**Table of surface energy, mean nearest-neighbour distance and density of states near the Fermi level for films that contain zirconium**

We calculate the surface energy, mean nearest-neighbour distance and density of states near the Fermi level of 9 films that contain zirconium with r2SCAN, using the unnamed code, and collect the results in the table below.

```
crystal          crystal structure    film  surface energy (J/m²)  mean nearest-neighbour distance (Å)  DOS within 0.2 eV of the Fermi level (states/eV per atom)
Zr2Ag(001)                  I4/mmm  11.9 Å                   2.49                               2.9989                                                       1.30
Zr3AlIn2(110)               P4/mmm   4.4 Å                   1.46                               2.9654                                                       1.89
ZrSi(100)                     Pnma  13.9 Å                   2.46                               2.5796                                                       0.48
Zr2AlC(10-10)             P6_3/mmc  11.4 Å                   2.29                               2.4065                                                       0.57
ZrNi2Si2(100)               I4/mmm   9.3 Å                   2.40                               2.3422                                                       0.66
Zr3O2(10-11)                  R-3c  13.8 Å                   1.78                               2.2078                                                       0.44
ZrHfNbN3(11-20)               P3m1   6.3 Å                   2.64                               2.1124                                                       0.38
ZrHfTiN3(11-20)               P3m1   6.3 Å                   2.88                               2.0576                                                       0.49
ZrTi2N3(10-10)               P-3m1   8.0 Å                   2.70                               2.0258                                                       0.45
```

The mean nearest-neighbour distance is largest for Zr2Ag(001), at 2.9989 Å, and smallest for ZrTi2N3(10-10), at 2.0258 Å. As the mean nearest-neighbour distance rises, the density of states near the Fermi level tends to rise too. ZrSi(100) and ZrNi2Si2(100) go against the tendency. The mean nearest-neighbour distance of ZrSi(100) is larger (2.5796 Å, compared with 2.3422 Å), and still its density of states near the Fermi level is lower: 0.48 states/eV per atom compared with 0.66 states/eV per atom.